This page collects calculated effective hole mass and volume per atom for 10 crystals of space group Pmmm. The calculations were carried out in GPAW at the PBE level.

| crystal | hole mass (mₑ) | volume per atom (Å³) |
|---|---|---|
| Hf4Ti2SiGeO16 | 1.9 | 11.3 |
| HfSiGe2O8 | 1.9 | 10.2 |
| SiGeSn2O8 | 1.6 | 10.8 |
| NaZnHCl2 | 1.3 | 17.6 |
| CsCdIF2 | 0.7 | 27.7 |
| CsPbI2Cl | 0.5 | 45.6 |
| CsGeI2Cl | 0.4 | 39.1 |
| CsSnI2Cl | 0.4 | 43.9 |
| Cs2SnPbI3Cl3 | 0.1 | 44.3 |
| Cs2SnPbI5Cl | 0.1 | 49.3 |

Volume per atom and effective hole mass tend to run in opposite directions: where the volume per atom is larger, the effective hole mass is mostly smaller. CsPbI2Cl and CsGeI2Cl go against this. Although the volume per atom of CsPbI2Cl (45.6 Å³) is larger than that of CsGeI2Cl (39.1 Å³), a larger effective hole mass is obtained for CsPbI2Cl: 0.5 mₑ against 0.4 mₑ.

The volume per atom increases at every step down the group in the series CsGeI2Cl 39.1 Å³, CsSnI2Cl 43.9 Å³, CsPbI2Cl 45.6 Å³. The mean volume per atom is 41.6 Å³ for the 6 crystals that contain iodine and 12.5 Å³ for all others. Of all crystals in the table, HfSiGe2O8 has the smallest volume per atom (10.2 Å³) and Cs2SnPbI5Cl the largest (49.3 Å³). It is known that PBE slightly overestimates volumes compared with measurement. The densities are therefore usually slightly too low.